# Electron affinity, band gap and ionisation energy of films with (11-20) faces

Here we turn to 8 films with (11-20) faces. Their electron affinity, band gap and ionisation energy, as calculated with vdW-DF-cx in SIESTA, are listed in the table that follows. The starting point for these calculations was a set of structures already relaxed with PBE.

| crystal | crystal structure | film | electron affinity (eV) | band gap (eV) | ionisation energy (eV) |
|---|---|---|---|---|---|
| CsRbICl(11-20) | R3m | 5.1 Å | 0.86 | 4.3 | 5.12 |
| ZnBe3Te2S2(11-20) | R3m | 3.8 Å | 2.81 | 3.3 | 6.09 |
| AlBN2(11-20) | P3m1 | 7.1 Å | 2.92 | 2.1 | 5.04 |
| AlN(11-20) | wurtzite | 4.7 Å | 3.39 | 2.0 | 5.42 |
| Ga2InAs3(11-20) | P3m1 | 4.2 Å | 3.58 | 1.6 | 5.21 |
| Zn2CdHgS4(11-20) | P3m1 | 8.0 Å | 3.96 | 1.9 | 5.85 |
| GaInN2(11-20) | R3m | 6.8 Å | 4.47 | 0.8 | 5.32 |
| Ga3AsP2(11-20) | P3m1 | 5.9 Å | 4.77 | 0.4 | 5.20 |

We can see a general tendency here: where the electron affinity is larger, the band gap is mostly smaller. Zn2CdHgS4(11-20) is one case that doesn't fit. Its electron affinity of 3.96 eV is larger than the 3.58 eV of Ga2InAs3(11-20). Its band gap of 1.9 eV is larger than the 1.6 eV of Ga2InAs3(11-20). The band gap ranges from 0.4 eV for Ga3AsP2(11-20) up to 4.3 eV for CsRbICl(11-20).